**Crystals that contain aluminium: minimum direct gaps**

We report the minimum direct gaps of 16 crystals that contain aluminium, calculated at the HSE03 level with VASP 6.6.1. The structures used here come from relaxations with PBE. The formula alone determines the mean atomic mass listed in the table.

```
crystal,structure,mean atomic mass (u),minimum direct gap (eV)
Al2GaBP4,Pm,32.3,1.383
Al4Sb3P,P-43m,63.0,1.464
AlGa2InO6,R3,37.7,3.869
Al3In2Sb5,R3m,91.9,0.952
La2ScAlO6,R3,44.6,5.337
LuScAl2O6,P-3m1,37.0,5.646
ScAlO3,Pnma,24.0,4.635
GaAlN2,Pmn2_1,31.2,3.640
La2LuAlO6,P4/mmm,57.6,3.413
Cs2AlCuCl6,Fm-3m,56.9,2.271
VAlO4,P6_3mc,23.7,4.490
AlGa2SbP2,P3m1,58.4,0.244
AlInAsP,Pmm2,61.9,1.489
Y3AlIn2N6,P4mm,50.6,1.217
YSc2Al2InN6,C2,36.0,2.968
AlGa3Sb2P2,Amm2,67.7,0.689
```

Across the set, minimum direct gap spans 0.244 eV (AlGa2SbP2) to 5.646 eV (LuScAl2O6). The data show a tendency for mean atomic mass to be lower where minimum direct gap is larger. An exception is La2LuAlO6, whose minimum direct gap of 3.413 eV exceeds that of Al2GaBP4 (1.383 eV), yet whose mean atomic mass (57.6 u) is higher than that of Al2GaBP4 (32.3 u). On average, minimum direct gap is 4.565 eV for the 6 crystals that contain oxygen and 1.632 eV for the rest. Calculations of this kind do not show whether all of these crystals can be made, and some exist only on paper.